For 6 crystals that contain sulfur, the table gives the band gaps as obtained from vdW-DF-cx calculations carried out with Quantum ESPRESSO 7.5. Before these calculations, the structures were relaxed with a different method, PBEsol. The column with the mean atomic mass is taken from the formula of each crystal rather than computed.

| crystal | structure | mean atomic mass (u) | band gap (eV) |
|---|---|---|---|
| CaMgS2 | R-3m | 32 | 2.7 |
| Na3SbS4 | I-43m | 40 | 1.8 |
| AlGaCu2S4 | I-4 | 44 | 1.2 |
| BeCd2S3 | P3m1 | 55 | 1.5 |
| ZnCd2S3 | P3m1 | 64 | 1.1 |
| ZnPbS2 | Pmmn | 84 | 0.3 |

Of the crystals listed, CaMgS2 has the largest band gap, 2.7 eV, and ZnPbS2 the smallest, 0.3 eV. There is a general tendency in the table for the mean atomic mass to be lower when the band gap is larger. BeCd2S3 and AlGaCu2S4 show that the rule can fail. The band gap is larger for BeCd2S3 (1.5 eV) than for AlGaCu2S4 (1.2 eV), whereas the mean atomic mass is higher for BeCd2S3 (55 u) than for AlGaCu2S4 (44 u).